### Films with (110) faces and their calculated maximum atomic spin moment, surface energy and density of states near the Fermi level

Each of the 10 films with (110) faces in the table was calculated with PBE in Quantum ESPRESSO, and the rows give the resulting maximum atomic spin moment, surface energy and density of states near the Fermi level.

<table>
<tr><th>crystal</th><th>crystal structure</th><th>film</th><th>max. spin moment of an atom (μB)</th><th>surface energy (J/m²)</th><th>DOS within 0.2 eV of the Fermi level (states/eV per atom)</th></tr>
<tr><td>Co(110)</td><td>fcc</td><td>3.7 Å</td><td>1.96</td><td>2.5</td><td>1.484</td></tr>
<tr><td>FeCo3(110)</td><td>P4/mmm</td><td>5.3 Å</td><td>2.95</td><td>2.5</td><td>1.244</td></tr>
<tr><td>FeNi(110)</td><td>P4/nmm</td><td>3.5 Å</td><td>2.91</td><td>2.3</td><td>1.253</td></tr>
<tr><td>NiCu(110)</td><td>C2/m</td><td>9.6 Å</td><td>0.56</td><td>2.1</td><td>1.238</td></tr>
<tr><td>Fe2NiCu(110)</td><td>P4/mmm</td><td>7.1 Å</td><td>2.93</td><td>2.0</td><td>0.822</td></tr>
<tr><td>Fe2CoCu(110)</td><td>Pmmm</td><td>6.2 Å</td><td>2.77</td><td>2.0</td><td>1.217</td></tr>
<tr><td>AlFe(110)</td><td>CsCl type</td><td>6.1 Å</td><td>2.00</td><td>2.0</td><td>1.273</td></tr>
<tr><td>Ni3Pd2(110)</td><td>I4/mmm</td><td>7.6 Å</td><td>0.89</td><td>1.7</td><td>1.732</td></tr>
<tr><td>MnNi(110)</td><td>P4/mmm</td><td>10.4 Å</td><td>3.65</td><td>1.7</td><td>0.571</td></tr>
<tr><td>MnNiSb(110)</td><td>half-Heusler</td><td>4.2 Å</td><td>3.63</td><td>1.2</td><td>0.679</td></tr>
</table>

In most pairs of crystals, the one with the higher density of states near the Fermi level has the smaller maximum atomic spin moment. AlFe(110) and NiCu(110) go against this tendency: AlFe(110) has the higher density of states near the Fermi level (1.273 states/eV per atom against 1.238 states/eV per atom), yet its maximum atomic spin moment is larger, 2.00 μB against 0.56 μB.